Crystals that contain oxygen and their formation energy and maximum zone-centre phonon frequency without LO shift

The table below lists the formation energy and maximum zone-centre phonon frequency without LO shift of 13 crystals that contain oxygen, calculated with SevenNet-0+D3(BJ) in SevenNet.

| crystal | structure | formation energy (eV/atom) | max. phonon at Γ, no LO shift (cm⁻¹) |
|---|---|---|---|
| Si3SnO8 | P3 | -2.456 | 1188.69 |
| TiSiN2O | Cc | -1.772 | 914.31 |
| Na2TaNbO6 | R3 | -2.610 | 914.02 |
| ScAl2BiO6 | P2_1/c | -2.618 | 808.94 |
| YAlO3 | I4/mcm | -3.420 | 787.14 |
| TaNbGa2O8 | P2 | -2.418 | 786.98 |
| TaPb2BiO6 | Amm2 | -1.766 | 783.87 |
| BaSrHf2O6 | P4/mmm | -3.504 | 766.96 |
| LiNbO3 | R-3 | -2.511 | 764.20 |
| LaSc3O6 | Imm2 | -3.579 | 682.49 |
| NaTaO2 | P6_3/mmc | -2.317 | 647.08 |
| Mg2Sn3O5 | R3m | -1.645 | 529.11 |
| LaNdO3 | P3m1 | -3.506 | 427.15 |

The maximum zone-centre phonon frequency without LO shift does not follow the formation energy in any clear way here. For Si3SnO8 the formation energy is -2.456 eV/atom and the maximum zone-centre phonon frequency without LO shift 1188.69 cm⁻¹. For TaNbGa2O8 these are -2.418 eV/atom and 786.98 cm⁻¹: nearly the same formation energy, clearly different maximum zone-centre phonon frequency without LO shift. Start with the extremes: the formation energy is highest for Mg2Sn3O5, at -1.645 eV/atom, and lowest for LaSc3O6, at -3.579 eV/atom.